Crystals of space group P-1 and their formation energy, volume per atom and density

For 11 crystals of space group P-1, the formation energy, volume per atom and density were calculated with MACE-MPA-0. The program used was MACE. The table below shows the results. The mean atomic mass in the table is not a result of the calculations. It follows directly from the chemical formula.

```
crystal     mean atomic mass (u)  formation energy (eV/atom)  volume per atom (Å³)  density (g/cm³)
Li4GeO4                     18.3                      -2.092                 10.32              2.9
Li4SiO4                     13.3                      -2.489                  9.61              2.3
CsKTl2O2                   102.1                      -1.033                 27.15              6.2
Li4SnO4                     23.4                      -1.940                 10.88              3.6
Cs2Li2SiO4                  41.3                      -2.292                 16.76              4.1
MgGe2O5                     31.2                      -2.080                 10.55              4.9
Pb8Te6SeS                  158.4                      -0.453                 33.67              7.8
Na4SeO5                     25.1                      -1.444                 13.18              3.2
ZrSi2GeO8                   29.0                      -2.606                  9.58              5.0
TaNbO5                      50.6                      -2.869                 12.60              6.7
Rb4GeO4                     53.2                      -1.714                 22.17              4.0
```

The formation energy is highest for Pb8Te6SeS, at -0.453 eV/atom, and lowest for TaNbO5, at -2.869 eV/atom. In general, the volume per atom is larger where the formation energy is higher, although there are exceptions.

Li4GeO4 and TaNbO5 do not follow this tendency. Li4GeO4 has the higher formation energy (-2.092 eV/atom against -2.869 eV/atom), but its volume per atom is smaller (10.32 Å³ against 12.60 Å³). The series Li4SiO4 -2.489 eV/atom, Li4GeO4 -2.092 eV/atom, Li4SnO4 -1.940 eV/atom differs in one element only, which moves down a group of the periodic table. Along the series the formation energy increases at every step. The 3 crystals that contain silicon have a mean formation energy of -2.462 eV/atom. The mean for the other crystals is -1.703 eV/atom. Some of these crystals exist only on paper. Calculations like these do not show which of them can be made.